**Computed densities of states near the Fermi level across crystals that contain copper**

Listed are 10 crystals that contain copper together with their densities of states near the Fermi level. The numbers come from calculations with LDA, run in SIESTA. Structures were relaxed with PBE first, and the properties were then calculated on those fixed structures with a different method. Unlike the other columns, the mean atomic mass comes from the formula alone and needs no calculation.

| crystal | structure | mean atomic mass (u) | DOS within 0.2 eV of the Fermi level (states/eV per atom) |
|---|---|---|---|
| ZrCu | Cm | 77 | 1.05 |
| Cu5SeS4 | R3m | 52 | 0.83 |
| CuRhP | P-62m | 66 | 0.67 |
| ZnCu3O4 | Pm-3m | 40 | 0.55 |
| AlNiCu | Imm2 | 50 | 0.48 |
| Cu2Pt | C2/m | 107 | 0.44 |
| CuPtSn2 | Pnnm | 124 | 0.39 |
| Cu4Pt | Immm | 90 | 0.36 |
| Cu3Sn | Pmmn | 77 | 0.28 |
| GaCuS2 | R3m | 49 | 0.14 |

The density of states near the Fermi level spans a range from 0.14 states/eV per atom for GaCuS2 up to 1.05 states/eV per atom for ZrCu, which mark the lowest and highest values in the set. The mean atomic mass does not appear to depend in any clear way on the density of states near the Fermi level for these crystals.